Density, band gap, elastic constant C44 and effective electron mass for a set of crystals that contain oxygen

For 11 crystals that contain oxygen, the density, band gap, elastic constant C44 and effective electron mass given below were obtained from PBEsol calculations carried out in SIESTA.

| crystal | structure | density (g/cm³) | band gap (eV) | C44 (GPa) | electron mass (mₑ) |
|---|---|---|---|---|---|
| CO2 | P4_12_12 | 3.2 | 6.33 | 195.38 | 0.914 |
| Li2TaSbO6 | R3 | 6.5 | 2.70 | 117.92 | 0.685 |
| BaZrO3 | cubic perovskite | 6.3 | 3.05 | 88.20 | 0.470 |
| LaScO3 | P3m1 | 5.7 | 3.53 | 72.85 | 1.022 |
| Sc3BiO6 | R3 | 5.8 | 2.87 | 69.05 | 1.180 |
| ZrO2 | P4_2/nmc | 6.1 | 3.90 | 45.17 | 0.742 |
| TiO2 | fluorite | 4.8 | 1.09 | 30.59 | 0.659 |
| NaO3F | P2_13 | 2.6 | 2.54 | 16.67 | 4.058 |
| LuAuO2 | P6_3/mmc | 10.8 | 2.20 | 8.07 | 0.549 |
| CuBiO2 | R-3m | 7.3 | 0.38 | 6.96 | 0.376 |
| KNaNb2O6 | R3m | 4.5 | 1.93 | 0.72 | 0.581 |

A larger band gap is, for most entries, accompanied by a higher elastic constant C44. The trend does not hold for ZrO2 and Li2TaSbO6. Although the band gap of ZrO2, 3.90 eV, is larger than that of Li2TaSbO6, 2.70 eV, the elastic constant C44 of ZrO2 (45.17 GPa) is lower than that of Li2TaSbO6 (117.92 GPa). No crystal in the table exceeds the elastic constant C44 of CO2 (195.38 GPa), and none falls below that of KNaNb2O6 (0.72 GPa).